**Calculated density, net spin moment per atom and mean nearest-neighbour distance for crystals of space group P-62m**

The table below lists the density, net spin moment per atom and mean nearest-neighbour distance of 6 crystals of space group P-62m, calculated with PBEsol in Quantum ESPRESSO 7.5.

```
crystal    density (g/cm³)  net moment per atom (μB)  mean nearest-neighbour distance (Å)
La6TiVO12              4.7                       0.1                                2.104
La3TiO6                4.7                       0.1                                2.120
V3P2Se3                6.0                       0.3                                2.425
NbMnSi                 7.3                       0.2                                2.437
V3As2Se3               6.6                       0.4                                2.482
V3Sb2Se3               6.8                       0.5                                2.553
```

Going down the group, the net spin moment per atom rises without interruption, as the series V3P2Se3 0.3 μB, V3As2Se3 0.4 μB, V3Sb2Se3 0.5 μB shows. There is a broad tendency for the mean nearest-neighbour distance to follow the net spin moment per atom, so that a larger net spin moment per atom mostly comes with a larger mean nearest-neighbour distance. Not every pair follows it, however. For V3P2Se3 the net spin moment per atom is 0.3 μB and for NbMnSi it is 0.2 μB, so V3P2Se3 has the larger net spin moment per atom, but its mean nearest-neighbour distance of 2.425 Å is smaller than the 2.437 Å found for NbMnSi. Separating out the 3 crystals that contain selenium gives a mean net spin moment per atom of 0.4 μB for that group and 0.1 μB for the remainder.